For 14 films with (010) faces I computed the electron affinity, band gap and ionisation energy with PBE in GPAW, and the results are collected in the table below. The crystal structures were relaxed beforehand with PBEsol.

| crystal | crystal structure | film | electron affinity (eV) | band gap (eV) | ionisation energy (eV) |
|---|---|---|---|---|---|
| In3Sb2P(010) | Imm2 | 20.1 Å | 4.313 | 0.2 | 4.5 |
| Sb2Te2Se(010) | C2/m | 8.4 Å | 4.045 | 0.5 | 4.5 |
| Hg2TeSe(010) | Pmc2_1 | 7.7 Å | 4.316 | 0.5 | 4.8 |
| Ga2InP3(010) | Imm2 | 17.7 Å | 4.306 | 0.9 | 5.2 |
| BiSbSe3(010) | Cc | 7.5 Å | 3.812 | 1.0 | 4.8 |
| GaInAsP(010) | Pm | 18.3 Å | 3.903 | 1.0 | 4.9 |
| Ga2AsN(010) | Cm | 5.3 Å | 4.108 | 1.2 | 5.3 |
| Sn2S3(010) | Pnma | 5.7 Å | 4.100 | 1.6 | 5.7 |
| AlBN2(010) | Pmc2_1 | 5.0 Å | 3.221 | 1.9 | 5.2 |
| Zn5SeS4(010) | Cm | 7.7 Å | 3.547 | 2.5 | 6.0 |
| BaH2(010) | Pnma | 10.3 Å | 0.966 | 2.6 | 3.6 |
| ZrTiO4(010) | Pc | 9.9 Å | 4.076 | 3.5 | 7.6 |
| LiC(010) | Immm | 4.8 Å | 2.125 | 3.6 | 5.8 |
| SrCl2(010) | Pnnm | 13.3 Å | 2.411 | 5.1 | 7.5 |

Looking at the band gap, the extremes are SrCl2(010) at 5.1 eV and In3Sb2P(010) at 0.2 eV. There is a general tendency for the electron affinity to be smaller where the band gap is larger, with some exceptions. The trend breaks for Ga2AsN(010) relative to Sb2Te2Se(010), where a larger band gap (1.2 eV rather than 0.5 eV) comes with an electron affinity that is larger, namely 4.108 eV rather than 4.045 eV.